**Point defects in crystals that contain nickel: change in volume per atom, distance to the site's neighbours and density of states near the Fermi level**

The table lists change in volume per atom, distance to the site's neighbours and density of states near the Fermi level for 7 point defects in crystals that contain nickel, calculated with revTPSS in VASP.

| crystal | crystal structure | defect | change in volume (%) | mean distance to neighbours (Å) | DOS within 0.4 eV of the Fermi level (states/eV per atom) |
|---|---|---|---|---|---|
| TlNi2Se2 | I4/mmm | S-doped, cell of 25 atoms | -0.9 | 2.2098 | 0.973 |
| CoNiCu | P3m1 | 25% Fe | 0.9 | 2.4766 | 0.915 |
| NiS | NiAs type | 16.7% Au | 7.7 | 2.5857 | 0.692 |
| GaNi | CsCl type | In-doped, cell of 32 atoms | 1.8 | 2.5881 | 0.439 |
| NiBi | NiAs type | 25% Sb | -2.9 | 2.6424 | 0.609 |
| Ni5Te8 | P-3m1 | Zn-doped, cell of 26 atoms | 0.8 | 2.7089 | 0.584 |
| Cd3Ni | Cu3Au type | 16.7% Au | -2.4 | 2.8723 | 0.469 |

The data show a tendency for density of states near the Fermi level to decrease as distance to the site's neighbours increases: entries with a larger distance to the site's neighbours mostly have a lower density of states near the Fermi level. The tendency does not hold for Zn-doped Ni5Te8 compared with In-doped GaNi. With distance to the site's neighbours values of 2.7089 Å and 2.5881 Å, their densities of states near the Fermi level are 0.584 states/eV per atom and 0.439 states/eV per atom, so the density of states near the Fermi level of Zn-doped Ni5Te8 is higher. Cd3Ni with 16.7% Au has the largest distance to the site's neighbours, at 2.8723 Å. S-doped TlNi2Se2 has the smallest, at 2.2098 Å.